For 6 crystals that contain lead, the band gap, mean nearest-neighbour distance and Debye temperature given here were calculated with revTPSS, using VASP.

```
crystal         structure  band gap (eV)  mean nearest-neighbour distance (Å)  elastic Debye temperature (K)
PbTiO3   cubic perovskite            1.6                                 2.14                          510.1
PbZrO3   cubic perovskite            2.4                                 2.26                          438.2
HfPbO3   cubic perovskite            2.4                                 2.23                          411.9
SnPbTeS            P4/mmm            0.0                                 3.07                          211.4
PbTe            rock salt            0.8                                 3.24                          179.7
CsPbBr3  cubic perovskite            1.8                                 3.22                          131.4
```

The Debye temperature and the mean nearest-neighbour distance tend to move in opposite directions: a higher Debye temperature usually comes with a smaller mean nearest-neighbour distance. For PbZrO3 (Debye temperature 438.2 K, mean nearest-neighbour distance 2.26 Å) and HfPbO3 (Debye temperature 411.9 K, mean nearest-neighbour distance 2.23 Å), the tendency fails: the higher Debye temperature belongs to PbZrO3, yet its mean nearest-neighbour distance is larger. The Debye temperature ranges from 131.4 K for CsPbBr3 to 510.1 K for PbTiO3. For the 3 crystals in the table that contain oxygen, the mean Debye temperature comes to 453.4 K. The remaining crystals have a mean of 174.2 K.